This table holds calculated bulk modulus, longitudinal speed of sound, shear modulus and Debye temperature for 11 crystals that contain aluminium. The calculations used PBE and were run in CP2K.

```
crystal             bulk modulus (GPa)  longitudinal speed of sound (km/s)  shear modulus (GPa)  elastic Debye temperature (K)
VAlFe2 (Heusler)                219.18                                 7.7                  140                          661.4
AlB2P3 (I-4m2)                  124.48                                 9.6                   95                          799.9
AlBPN (Pmc2_1)                  158.28                                 9.8                   90                          808.5
AlRu2Mo (Heusler)               245.70                                 6.2                   85                          413.5
AlB2SbP2 (P3m1)                  99.04                                 7.3                   76                          572.2
HfAl3 (Cu3Au type)              102.78                                 5.4                   62                          403.5
Al3Ga2InP6 (P31m)                76.58                                 6.4                   45                          437.3
LaYAl6 (P-6m2)                   66.68                                 5.6                   42                          393.6
Al2InP3 (P3m1)                   73.75                                 6.3                   41                          419.6
Al2In2Sb3As (Cmm2)               43.83                                 4.0                   25                          240.6
AlGaBi2 (R3m)                    37.30                                 3.2                   21                          186.8
```

Of the crystals in the table, AlBPN has the highest Debye temperature, at 808.5 K, and AlGaBi2 has the lowest Debye temperature, at 186.8 K. The Debye temperature and the longitudinal speed of sound tend to move together in this set: crystals with a higher Debye temperature usually have a higher longitudinal speed of sound. The tendency does not hold for HfAl3 and LaYAl6. With 403.5 K against 393.6 K, HfAl3 has the higher Debye temperature, but its longitudinal speed of sound, 5.4 km/s, is lower than that of LaYAl6, 5.6 km/s. The 3 crystals that contain boron have a mean Debye temperature of 726.9 K, the others a mean of 394.5 K.